This section reports calculated surface energy, work function and density of states near the Fermi level for 9 films that contain copper. All values were obtained with LDA as implemented in CP2K 2026.2.

\begin{tabular}{lrrrrr}
\hline
crystal & crystal structure & film & surface energy (J/m²) & work function (eV) & DOS within 0.2 eV of the Fermi level (states/eV per atom) \\
\hline
TiCu(001) & P4/nmm & 17.5 Å & 2.9 & 4.0 & 0.9 \\
AlCu(11-20) & R-3m & 5.5 Å & 1.4 & 4.2 & 0.4 \\
Al2CuAg(110) & P4mm & 8.0 Å & 1.3 & 4.6 & 0.4 \\
NiCu(11-20) & R-3m & 7.4 Å & 2.7 & 4.9 & 1.2 \\
NiCuSb2(10-10) & P-3m1 & 7.0 Å & 0.9 & 4.9 & 0.6 \\
Al2CoCu(110) & P4/mmm & 6.0 Å & 1.9 & 4.9 & 0.6 \\
CuSe2(100) & Pnnm & 9.9 Å & 0.7 & 5.1 & 0.6 \\
CuS2(001) & Pa-3 & 5.7 Å & 0.5 & 5.4 & 0.8 \\
CuO(10-10) & wurtzite & 5.4 Å & 0.9 & 6.2 & 0.7 \\
\hline
\end{tabular}

A higher surface energy mostly goes together with a smaller work function in this table. One departure from the trend concerns NiCu(11-20) and AlCu(11-20). With a surface energy of 2.7 J/m², NiCu(11-20) lies above AlCu(11-20) at 1.4 J/m², but its work function, 4.9 eV, is larger than that of AlCu(11-20), 4.2 eV.

The tendency likewise fails for Al2CoCu(110) relative to Al2CuAg(110). With values of 1.9 J/m² and 1.3 J/m², the surface energy of Al2CoCu(110) is higher, whereas its work function (4.9 eV) is larger than that of Al2CuAg(110) (4.6 eV). Of the crystals in the table, CuO(10-10) has the largest work function at 6.2 eV, and TiCu(001) the smallest at 4.0 eV.